Calculated longitudinal speed of sound and density of states near the Fermi level for crystals that contain magnesium

Using GPAW with PBE, I calculated the longitudinal speed of sound and density of states near the Fermi level of 18 crystals that contain magnesium, as listed below.

```
crystal                longitudinal speed of sound (km/s)  DOS within 0.2 eV of the Fermi level (states/eV per atom)
CaMgHf2P4 (P4/mmm)                                   5.55                                                       0.24
LiMg2Zn (Heusler)                                    5.47                                                       0.26
LiMgSn (half-Heusler)                                3.70                                                       0.45
MgFeCo2 (Heusler)                                    5.86                                                       0.78
MgAg3 (Cu3Au type)                                   3.79                                                       0.30
LiMgAl (half-Heusler)                                5.00                                                       0.50
Mg3Bi (Cu3Au type)                                   3.48                                                       0.39
LiMg2Pt (Heusler)                                    4.32                                                       0.37
LiMg2Hg (Heusler)                                    3.82                                                       0.26
LaMg (CsCl type)                                     3.79                                                       1.05
LiMg (CsCl type)                                     6.13                                                       0.41
MgAl (R-3m)                                          6.41                                                       0.42
MgSnS2 (P4/mmm)                                      5.16                                                       0.06
MgAuSn (half-Heusler)                                3.57                                                       0.35
LiMgBi (half-Heusler)                                3.07                                                       0.26
LiMg2Ga (Heusler)                                    4.91                                                       0.29
LiMgPd2 (Heusler)                                    4.38                                                       0.19
MgSnSe2 (P4/mmm)                                     4.27                                                       0.08
```

I could not see any clear link between the density of states near the Fermi level and the longitudinal speed of sound in these results. Of all the crystals in the table, MgAl came out with the highest longitudinal speed of sound, 6.41 km/s, while LiMgBi came out with the lowest longitudinal speed of sound, 3.07 km/s.